Calculated values of Fermi velocity, density of states near the Fermi level and volume per atom for crystals of two elements

The following table reports calculated Fermi velocity, density of states near the Fermi level and volume per atom for 11 crystals of two elements, obtained with WC in SIESTA 5.4.2. The mean atomic mass listed in the table is not a calculated quantity but follows directly from the chemical formula.

| crystal | structure | mean atomic mass (u) | mean Fermi velocity (×10⁵ m/s) | DOS within 0.2 eV of the Fermi level (states/eV per atom) | volume per atom (Å³) |
|---|---|---|---|---|---|
| SrSi2 | CdI2 type | 48 | 6.3 | 0.2 | 23.09 |
| Ga2Cu | CdI2 type | 68 | 10.9 | 0.3 | 14.90 |
| HfN | rock salt | 96 | 11.1 | 0.3 | 11.45 |
| MgCu2 | I4/mmm | 50 | 10.5 | 0.3 | 13.69 |
| TaC | rock salt | 96 | 9.7 | 0.3 | 11.05 |
| InCu | R-3m | 89 | 11.9 | 0.4 | 17.52 |
| CuBi | NiAs type | 136 | 8.5 | 0.4 | 21.32 |
| MoB | Cmcm | 53 | 5.8 | 0.4 | 10.25 |
| NiTe | NiAs type | 93 | 4.6 | 0.6 | 18.23 |
| CoNi2 | P-3m1 | 59 | 3.1 | 1.2 | 10.41 |
| AgPd3 | I4/mmm | 107 | 2.4 | 1.4 | 15.15 |

Of all entries, the volume per atom is largest for SrSi2, at 23.09 Å³, and smallest for MoB, at 10.25 Å³. Within this set, the mean atomic mass and the volume per atom show no clear relation to each other.